**Point defects in crystals that contain cobalt: outward shift of the neighbours and defect formation energy**

Here are outward shift of the neighbours and defect formation energy of 16 point defects in crystals that contain cobalt. Every number comes from a PET-MAD-S 1.6 calculation in UPET.

```json
[
  {"crystal": "Co3IrSi3Ge", "crystal structure": "R3", "defect": "Ir vacancy, cell of 31 atoms", "mean outward shift of neighbours (Å)": -0.10, "defect formation energy (eV)": 1.40},
  {"crystal": "Ti2CoNiSi8", "crystal structure": "Cmmm", "defect": "Si-on-Ti antisite, cell of 24 atoms", "mean outward shift of neighbours (Å)": 0.00, "defect formation energy (eV)": 3.58},
  {"crystal": "CoSi", "crystal structure": "P2_13", "defect": "Si-on-Co antisite, cell of 32 atoms", "mean outward shift of neighbours (Å)": 0.03, "defect formation energy (eV)": 2.68},
  {"crystal": "Al3CoRhRu", "crystal structure": "Amm2", "defect": "Al vacancy (next to 2 Co, 4 Rh and 2 Ru), cell of 23 atoms", "mean outward shift of neighbours (Å)": -0.01, "defect formation energy (eV)": 3.94},
  {"crystal": "Al4CoIr", "crystal structure": "P4/mmm", "defect": "Al vacancy, cell of 23 atoms", "mean outward shift of neighbours (Å)": -0.05, "defect formation energy (eV)": 2.20},
  {"crystal": "Al5Co2", "crystal structure": "P6_3/mmc", "defect": "Co vacancy (12-fold site), cell of 27 atoms", "mean outward shift of neighbours (Å)": 0.01, "defect formation energy (eV)": 0.77},
  {"crystal": "Al12CoRu", "crystal structure": "Amm2", "defect": "Al vacancy (next to 10 Al and 1 Ru), cell of 27 atoms", "mean outward shift of neighbours (Å)": -0.10, "defect formation energy (eV)": 0.36},
  {"crystal": "Al3CoAu", "crystal structure": "P3m1", "defect": "Al vacancy (11-fold site), cell of 29 atoms", "mean outward shift of neighbours (Å)": -0.08, "defect formation energy (eV)": 2.16},
  {"crystal": "TaCoSb", "crystal structure": "half-Heusler", "defect": "Sb vacancy, cell of 23 atoms", "mean outward shift of neighbours (Å)": 0.03, "defect formation energy (eV)": 0.72},
  {"crystal": "CoSi2", "crystal structure": "fluorite", "defect": "Si-on-Co antisite, cell of 24 atoms", "mean outward shift of neighbours (Å)": 0.15, "defect formation energy (eV)": 1.38},
  {"crystal": "Co3Ni2Si10", "crystal structure": "R-3m", "defect": "Si vacancy (site 1 of 5), cell of 44 atoms", "mean outward shift of neighbours (Å)": -0.12, "defect formation energy (eV)": 2.29},
  {"crystal": "CoNiSi2As2", "crystal structure": "R3m", "defect": "Si vacancy (next to 6 As, 3 Co and 1 Ni), cell of 23 atoms", "mean outward shift of neighbours (Å)": 0.00, "defect formation energy (eV)": -0.83},
  {"crystal": "Al6CoNiCu2", "crystal structure": "P3m1", "defect": "Al vacancy (next to 6 Al, 3 Co and 3 Cu), cell of 29 atoms", "mean outward shift of neighbours (Å)": -0.04, "defect formation energy (eV)": 2.96},
  {"crystal": "Ti3Co3SiGe2", "crystal structure": "P-6", "defect": "Ge vacancy (next to 6 Co and 3 Ti), cell of 26 atoms", "mean outward shift of neighbours (Å)": -0.24, "defect formation energy (eV)": 2.47},
  {"crystal": "AlCo", "crystal structure": "CsCl type", "defect": "Co vacancy, cell of 31 atoms", "mean outward shift of neighbours (Å)": -0.06, "defect formation energy (eV)": 0.10},
  {"crystal": "Ti3Co3Si2Ge", "crystal structure": "P-62m", "defect": "Ge-on-Si antisite, cell of 27 atoms", "mean outward shift of neighbours (Å)": 0.04, "defect formation energy (eV)": 0.50}
]
```

The highest defect formation energy in the table belongs to the Al vacancy in Al3CoRhRu (3.94 eV), the lowest to the Si vacancy in CoNiSi2As2 (-0.83 eV). I see no consistent connection between defect formation energy and outward shift of the neighbours in these data. The defect formation energy of the Ir vacancy in Co3IrSi3Ge (1.40 eV) is close to that of the Si-on-Co antisite in CoSi2 (1.38 eV). Their outward shift of the neighbours values, -0.10 Å and 0.15 Å, are not.

Only neutral defects are considered, and their energies take the pure elements as the source and sink of atoms.